The table below lists the mean nearest-neighbour distance, formation energy and net spin moment per atom of 6 crystals of space group P-42m, calculated with PBEsol in VASP 6.6.1.

| crystal | mean nearest-neighbour distance (Å) | formation energy (eV/atom) | net moment per atom (μB) |
|---|---|---|---|
| Co8BN | 1.7772 | 0.366 | 0.84 |
| Co8PN | 1.9493 | 0.226 | 0.77 |
| ZrHf2MoO8 | 2.0501 | -3.128 | 0.17 |
| FeCu3Se2S2 | 2.2833 | -0.248 | 0.38 |
| Ga2FeTe4 | 2.5813 | -0.110 | 0.55 |
| MnAgPtPb | 2.8318 | 0.132 | 1.04 |

The formation energy and the net spin moment per atom tend to rise together: a higher formation energy usually comes with a larger net spin moment per atom. Co8BN goes against this trend. Its formation energy is higher than that of MnAgPtPb, 0.366 eV/atom against 0.132 eV/atom. Yet its net spin moment per atom is smaller, 0.84 μB against 1.04 μB.